# Films with (001) faces and their calculated electron affinity, ionisation energy and minimum direct gap

The table lists the electron affinity, ionisation energy and minimum direct gap of 15 films with (001) faces. All values were calculated with PBEsol in GPAW 26.7.0.

| crystal | crystal structure | film | electron affinity (eV) | ionisation energy (eV) | minimum direct gap (eV) |
|---|---|---|---|---|---|
| NaH(001) | rock salt | 14.3 Å | 0.92 | 4.15 | 3.9 |
| Sb2O3(001) | Pccn | 8.1 Å | 3.68 | 5.79 | 2.1 |
| HfO2(001) | rutile | 9.6 Å | 2.06 | 6.04 | 4.0 |
| ZrTiO4(001) | C2/m | 14.4 Å | 3.68 | 6.30 | 2.8 |
| KClO4(001) | Pnma | 10.9 Å | 1.75 | 7.43 | 5.7 |
| BaMoS4(001) | I4_1/a | 16.2 Å | 4.65 | 5.70 | 1.1 |
| Zn3SbP5(001) | – | 14 Å, Sb at the surface | 3.22 | 4.41 | 1.7 |
| SiGe(001) | C2/c | 11.1 Å, H-capped | 3.74 | 4.80 | 1.1 |
| TiO2(001) | Pnma | 4.5 Å | 4.19 | 6.42 | 2.2 |
| CsReO4(001) | I4_1/amd | 14.7 Å | 3.16 | 7.43 | 4.3 |
| SrMgO2(001) | Pnma | 16.3 Å | 2.67 | 5.53 | 2.9 |
| Na3AlP2(001) | Ibam | 6.7 Å | 3.07 | 4.02 | 1.0 |
| Si(001) | Cmcm | 19.0 Å, H-capped | 3.73 | 4.27 | 0.6 |
| ScTaO4(001) | P2/c | 10.2 Å | 3.45 | 6.74 | 3.3 |
| NaMgAs(001) | P4/nmm | 14.2 Å | 1.99 | 2.99 | 1.0 |

KClO4(001) has the largest minimum direct gap in the table, at 5.7 eV. Si(001) has the smallest, at 0.6 eV. Where the ionisation energy is higher, the minimum direct gap is usually larger too. Sb2O3(001) and NaH(001) go against this tendency. The ionisation energy of Sb2O3(001) is higher, at 5.79 eV against 4.15 eV. Yet its minimum direct gap is smaller, at 2.1 eV against 3.9 eV. 8 crystals in the table contain oxygen. Their mean minimum direct gap is 3.4 eV. The mean for the other crystals is 1.5 eV.